Calculations with PBE+D3(BJ) in GPAW gave the distance to the site's neighbours and change in volume per atom shown here. The table contains 9 point defects in crystals that contain sulfur.

```
crystal	crystal structure	defect	mean distance to neighbours (Å)	change in volume (%)
Mo2SeS3	P3m1	8.33% P	2.418	-1.2
W2SeS3	P-6m2	25% Ta	2.451	1.6
ZrTiSe2S2	P-3m1	25% P	2.470	-2.7
NbS2	R3m	12.5% Cl	2.554	0.8
TiNbSn2S8	P3m1	4.17% As	2.580	-0.7
GeSeS	P3m1	As-doped, cell of 27 atoms	2.585	-0.3
Ga4Te2SeS	P3m1	6.25% Hg	2.616	0.5
HfSnS4	P3m1	25% P	2.687	-1.7
GaIn3Se2S2	R3m	Bi-doped, cell of 32 atoms	2.914	1.6
```

W2SeS3 with 25% Ta and ZrTiSe2S2 with 25% P agree closely in distance to the site's neighbours, with 2.451 Å and 2.470 Å. They differ clearly in change in volume per atom, with 1.6 % and −2.7 %. The distance to the site's neighbours and the change in volume per atom show no clear relation in this table.